Crystals of space group Fd-3m and their formation energy and Debye temperature

The table we put together listed the formation energy and Debye temperature of 8 crystals of space group Fd-3m, all calculated with PET-OMat-S in UPET 0.3.1.

| crystal | formation energy (eV/atom) | elastic Debye temperature (K) |
|---|---|---|
| FeRu | 0.172 | 443 |
| Sn3N4 | 0.153 | 502 |
| CoCu | 0.135 | 416 |
| Ge3N4 | 0.005 | 758 |
| LiSbTe2 | -0.447 | 194 |
| Si3N4 | -1.010 | 1279 |
| Zr3N4 | -1.604 | 520 |
| Hf3N4 | -1.725 | 386 |

Knowing the formation energy of a crystal in this set told us little about its Debye temperature. When we split the table, the 5 crystals that contain nitrogen averaged a formation energy of -0.836 eV/atom and the rest one of -0.047 eV/atom.